### Results for crystals of space group P6_3/mcm: formation energy, elastic constant C33, elastic constant C44 and volume per atom

Listed below are 7 crystals of space group P6_3/mcm with their formation energy, elastic constant C33, elastic constant C44 and volume per atom. All values were computed with MACE-MPA-0 using MACE 0.3.16.

| crystal | formation energy (eV/atom) | C33 (GPa) | C44 (GPa) | volume per atom (Å³) |
|---|---|---|---|---|
| Ti3V2Ge3 | -0.606 | 319.3 | 59 | 15.190 |
| Hf3V2Al3 | -0.284 | 190.2 | 44 | 17.416 |
| Zr3Ta2Si3 | -0.778 | 334.3 | 63 | 17.793 |
| Sc5CoSb3 | -0.744 | 96.7 | 30 | 21.292 |
| Sc5PtSb3 | -0.925 | 99.7 | 39 | 21.746 |
| Zr5Bi3P | -0.657 | 148.8 | 70 | 22.073 |
| Ba3P | -0.574 | 28.9 | 1 | 55.901 |

Where the elastic constant C33 is higher, the volume per atom is mostly smaller. An exception is Zr5Bi3P. With a higher elastic constant C33 than Sc5CoSb3 (148.8 GPa and 96.7 GPa), it has the larger volume per atom (22.073 Å³ and 21.292 Å³).